For 14 films with (100) faces that contain sulfur, the mean nearest-neighbour distance, electron affinity and surface energy were calculated in VASP 6.6.1 with PBEsol. The results are tabulated here.

```
crystal	crystal structure	film	mean nearest-neighbour distance (Å)	electron affinity (eV)	surface energy (J/m²)
MgZn2S3(100)	I-4m2	5.8 Å	2.3029	3.5	0.59
Ag2S(100)	Cmcm	4.7 Å	2.3549	3.5	0.32
Zn5Se4S(100)	I-4m2	7.9 Å	2.3607	3.8	0.42
OsSnS(100)	Pmn2_1	6.1 Å	2.3634	4.3	1.52
Zn4CdSe4S(100)	Imm2	8.0 Å	2.3727	3.9	0.40
HfSnS4(100)	P2_1	6.2 Å	2.3904	5.1	0.26
Mg4CdS5(100)	I-4m2	8.1 Å	2.4010	3.5	0.58
MgHg4S5(100)	I-4m2	4.1 Å	2.4400	4.3	0.25
CdHgS2(100)	Pca2_1	10.8 Å	2.4727	4.8	0.28
Mg2SeS(100)	Pmmn	5.6 Å	2.5565	4.2	1.04
In2SeS(100)	Pmn2_1	8.1 Å	2.5960	4.5	0.26
RbAuS(100)	Cmcm	16.5 Å	2.6374	2.4	0.19
Te8S(100)	C2	3.7 Å	2.6745	4.0	0.19
Pb2SeS(100)	P4/nmm	6.4 Å	2.6930	4.0	0.51
```

For HfSnS4(100) the electron affinity is 5.1 eV, the largest electron affinity listed. For RbAuS(100) it is 2.4 eV, the smallest electron affinity listed. No clear relation between the electron affinity and the mean nearest-neighbour distance is seen in this table.